### Films that contain bismuth: band gap, electron affinity and ionisation energy

This table holds calculated values of the band gap, electron affinity and ionisation energy for 14 films that contain bismuth. The calculations were done in CP2K at the PBE level. All structures had first been relaxed with PBEsol, and the calculations were then done on those structures.

```
crystal           crystal structure    film  band gap (eV)  electron affinity (eV)  ionisation energy (eV)
Lu2BiP(11-20)                  R-3m   4.0 Å           0.71                     3.7                   4.380
Li2NbBiO6(11-20)                R-3   5.2 Å           1.36                     5.5                   6.886
CsBiF6(11-20)                   R-3   4.0 Å           3.28                     6.1                   9.412
NaBiS2(010)                    Fdd2  11.6 Å           0.87                     4.1                   4.989
TaBiTe4(100)                 Pmn2_1   7.7 Å           0.53                     4.3                   4.783
BaLiBi(11-20)                 P-6m2   9.7 Å           0.19                     2.6                   2.761
B3BiSbAs(11-20)                P3m1   7.3 Å           0.30                     4.3                   4.572
Li3Bi(0001)                P6_3/mmc  16.9 Å           0.56                     2.4                   2.969
TiAlBi2O6(11-20)                R-3  11.1 Å           1.10                     3.7                   4.763
InBi(110)               zinc blende   9.5 Å           0.27                     3.8                   4.092
Bi2Se2O(100)                 P4/nmm   8.1 Å           0.78                     4.5                   5.298
Bi2Sb2Te5Se(010)                 Cm   8.6 Å           0.60                     4.1                   4.751
AgBiS2(11-20)                  R-3m   4.0 Å           1.36                     3.4                   4.719
BiVO4(100)                   P4/nbm   8.4 Å           1.29                     5.7                   7.031
```

There is a general tendency for the band gap to be larger in crystals whose ionisation energy is higher. Not every pair follows this. Although Bi2Se2O(100) has a higher ionisation energy than AgBiS2(11-20) (5.298 eV against 4.719 eV), its band gap is smaller (0.78 eV against 1.36 eV). The band gap ranges from 0.19 eV for BaLiBi(11-20) up to 3.28 eV for CsBiF6(11-20).